Calculated density, minimum direct gap and mean nearest-neighbour distance for crystals of two elements

This entry gives density, minimum direct gap and mean nearest-neighbour distance for 9 crystals of two elements. The values come from LDA calculations in SIESTA. Mean atomic mass comes from the formula alone, not from the calculations.

```
crystal    structure  density (g/cm³)  minimum direct gap (eV)  mean nearest-neighbour distance (Å)  mean atomic mass (u)
GeTe            Pnma              6.4                    0.172                                2.936                100.11
SrI2        fluorite              4.8                    2.859                                3.379                113.81
GeAs            C2/m              5.5                    0.188                                2.466                 73.78
GaN        NiAs type              7.3                    1.870                                2.122                 41.87
Ta2O5           C2/c              9.1                    3.292                                1.888                 63.13
ZnSe2           Pa-3              6.1                    0.778                                2.497                 74.44
MgF2            Pa-3              3.5                    6.929                                1.998                 20.77
BS             P-3m1              2.6                    3.105                                1.826                 21.44
LiBr     zinc blende              3.1                    4.968                                2.483                 43.42
```

Minimum direct gap and mean atomic mass tend to move in opposite directions. Where the minimum direct gap is larger, the mean atomic mass is mostly lower. SrI2 goes against this: its minimum direct gap is larger than that of GeAs (2.859 eV against 0.188 eV), yet its mean atomic mass is higher (113.81 u against 73.78 u). Minimum direct gap ranges from 0.172 eV for GeTe to 6.929 eV for MgF2.